# Table of Young's modulus, elastic constant C11 and phonon-limited resistivity at 300 K for crystals that contain niobium

In the following table, 8 crystals that contain niobium are compared by their Young's modulus, elastic constant C11 and phonon-limited resistivity at 300 K, as calculated with r2SCAN in the unnamed plane-wave code.

| crystal | Young's modulus (GPa) | C11 (GPa) | resistivity from phonons at 300 K (μΩ cm) |
|---|---|---|---|
| NbC (NiAs type) | 352 | 565 | 36.05 |
| HfNbN2 (P-6m2) | 438 | 561 | 34.83 |
| TaNbRuW (F-43m) | 309 | 465 | 18.09 |
| TiNbRuMo (F-43m) | 247 | 403 | 17.20 |
| TiNbRhMo (F-43m) | 247 | 397 | 16.28 |
| NbSiC2 (P6_3mc) | 262 | 383 | 49.92 |
| NbAlWC (P-6m2) | 324 | 360 | 22.33 |
| HfNbGe2 (P4/mmm) | 160 | 212 | 58.00 |

A trend linking the elastic constant C11 to the phonon-limited resistivity at 300 K cannot be discerned among these values. Among these crystals, HfNbGe2 shows the highest phonon-limited resistivity at 300 K (58.00 μΩ cm), while TiNbRhMo shows the lowest (16.28 μΩ cm). Whether every one of these crystals can actually be made is not settled by such calculations. Some are known only on paper.